The following table covers 6 crystals that contain copper. Their elastic constant C33 and volume per atom are not measured values but results of rigid-ion Morse calculations that I carried out with LAMMPS 22 Jul 2025. Unlike the other columns, the mean atomic mass was not calculated but derived from the formula of each crystal.

```
crystal    structure  mean atomic mass (u)  C33 (GPa)  volume per atom (Å³)
Zr2FeCuO6         R3                    40      217.1                  11.4
CrCuSn2O6         R3                    45      231.7                  10.9
AlCuSn2O6         R3                    42      293.3                  10.4
Ti2AlCuO6         R3                    28      352.1                   9.5
CuScO2          R-3m                    35      519.0                  12.7
AlCuO2          R-3m                    31      779.7                   9.8
```

Crystals with a higher elastic constant C33 mostly have a lower mean atomic mass. The tendency does not hold for CrCuSn2O6 and Zr2FeCuO6. The elastic constant C33 is 231.7 GPa for CrCuSn2O6 and 217.1 GPa for Zr2FeCuO6, so it is higher for CrCuSn2O6, whereas the mean atomic mass of CrCuSn2O6 (45 u) is higher than that of Zr2FeCuO6 (40 u). Among these crystals, the elastic constant C33 reaches its maximum of 779.7 GPa for AlCuO2 and its minimum of 217.1 GPa for Zr2FeCuO6.